## Computed effective electron mass and band gap for crystals that contain silicon

We calculated the effective electron mass and band gap of 7 crystals that contain silicon with AM05, using Quantum ESPRESSO, and collected the results in the table below. The geometries used here had been relaxed with PBE first. No calculation was needed for the mean atomic mass. It is fixed by each formula.

| crystal | structure | electron mass (mₑ) | mean atomic mass (u) | band gap (eV) |
|---|---|---|---|---|
| MgSiN2 | R3m | 0.26 | 20.1 | 1.468 |
| In2Si2O7 | C2/m | 0.35 | 36.2 | 2.638 |
| Na2Si2O5 | P4/mmm | 0.39 | 20.2 | 1.063 |
| SiGe3O8 | P3 | 0.52 | 31.2 | 3.260 |
| SiO2 | P6_322 | 0.56 | 20.0 | 5.473 |
| SiGeO4 | P6_3 | 0.56 | 27.5 | 4.012 |
| Si3GeO8 | P3 | 0.66 | 23.7 | 4.397 |

Ordering the crystals by rising band gap puts them roughly in order of rising effective electron mass too. MgSiN2 and Na2Si2O5 are an exception. MgSiN2 has a larger band gap than Na2Si2O5 (1.468 eV and 1.063 eV), but a smaller effective electron mass (0.26 mₑ and 0.39 mₑ).